# A look at band gap, effective electron mass and effective hole mass in crystals of three elements

For 13 crystals of three elements, we calculated the band gap, effective electron mass and effective hole mass with PBEsol, using the unnamed code, and gathered the results in the table.

| crystal | structure | band gap (eV) | electron mass (mₑ) | hole mass (mₑ) |
|---|---|---|---|---|
| NaLiSe2 | P6_3/mmc | 0.316 | 0.282 | 0.66 |
| Sc2SeS2 | I-4m2 | 0.381 | 0.254 | 1.17 |
| CdPbTe2 | P-4m2 | 0.503 | 0.238 | 0.51 |
| GaBP2 | Ima2 | 0.508 | 0.336 | 0.27 |
| AlInAs2 | I-42d | 0.739 | 0.052 | 0.15 |
| Zr3HfS8 | P1 | 0.828 | 0.714 | 0.36 |
| Zn2GeO3 | Imm2 | 0.890 | 0.623 | 1.28 |
| SrNiO3 | P6_3/mmc | 1.034 | 1.219 | 3.22 |
| NaLiS2 | P3m1 | 1.086 | 0.486 | 1.42 |
| Mg3Cd2O5 | Immm | 1.383 | 0.253 | 1.50 |
| GeSnO4 | P6_3 | 2.469 | 0.444 | 3.28 |
| LaSbO4 | Pbcn | 3.103 | 0.551 | 1.32 |
| SrZrO3 | P6_3/mmc | 3.359 | 0.640 | 1.58 |

- Crystals with a larger effective hole mass tend to have a larger band gap as well, though not in every case.
- Not every crystal fits. NaLiSe2 has an effective hole mass of 0.66 mₑ and AlInAs2 one of 0.15 mₑ, so the effective hole mass of NaLiSe2 is larger. Yet the band gap of NaLiSe2 is smaller: 0.316 eV against 0.739 eV.
- Likewise, SrNiO3 has a larger effective hole mass than LaSbO4 (3.22 mₑ and 1.32 mₑ respectively), yet its band gap is smaller: 1.034 eV, compared with 3.103 eV for LaSbO4.